Volume per atom and minimum direct gap of crystals with the cubic perovskite structure from calculation

Using the unnamed code with r2SCAN, we calculated the volume per atom and minimum direct gap of 6 crystals with the cubic perovskite structure, and the results are collected in the table. Values of mean atomic mass follow from the formula alone.

| crystal | mean atomic mass (u) | volume per atom (Å³) | minimum direct gap (eV) |
|---|---|---|---|
| BaSnO3 | 61 | 14.1 | 2.04 |
| BaTiO3 | 47 | 12.7 | 2.28 |
| SrTiO3 | 37 | 11.9 | 2.63 |
| CaTiO3 | 27 | 11.4 | 2.80 |
| MnTlF3 | 63 | 15.2 | 2.87 |
| KTaO3 | 54 | 12.7 | 3.27 |

In this set, knowing the minimum direct gap of a crystal says little about its mean atomic mass.